Below are the mean nearest-neighbour distance and surface energy for 13 films with (110) faces, calculated with PET-MAD-S 1.6 as implemented in UPET 0.3.1.

| crystal | crystal structure | film | mean nearest-neighbour distance (Å) | surface energy (J/m²) |
|---|---|---|---|---|
| Ir(110) | fcc | 4.1 Å | 2.535 | 2.931 |
| Ta4SeS(110) | P4mm | 9.4 Å | 2.595 | 1.529 |
| InP(110) | zinc blende | 8.4 Å | 2.525 | 0.712 |
| KHg2(110) | Imma | 6.5 Å | 3.206 | 0.330 |
| PbSe(110) | rock salt | 13.2 Å | 2.882 | 0.311 |
| GaAs(110) | zinc blende | 12.2 Å | 2.439 | 0.670 |
| Hf2MnCo(110) | P4/mmm | 4.4 Å | 2.446 | 2.379 |
| TlI(110) | CsCl type | 14.9 Å | 3.593 | 0.146 |
| HfSiTe4(110) | Cmc2_1 | 3.8 Å | 2.627 | 0.337 |
| ZrAg(110) | P4/nmm | 4.9 Å | 2.868 | 1.543 |
| BaHfZn2(110) | P4/mmm | 9.9 Å | 2.870 | 0.714 |
| NbP(110) | I4_1md | 3.5 Å | 2.467 | 2.181 |
| Ta2VC3(110) | I4/mmm | 4.4 Å | 2.118 | 1.815 |

On the whole, a higher surface energy goes along with a smaller mean nearest-neighbour distance in this set. One pair that goes against the trend is Ir(110) and GaAs(110). The surface energy is 2.931 J/m² for Ir(110) and 0.670 J/m² for GaAs(110), while the mean nearest-neighbour distance is 2.535 Å and 2.439 Å, so the mean nearest-neighbour distance of Ir(110) is larger despite its higher surface energy. Of all the entries, TlI(110) shows the largest mean nearest-neighbour distance (3.593 Å) and Ta2VC3(110) the smallest (2.118 Å).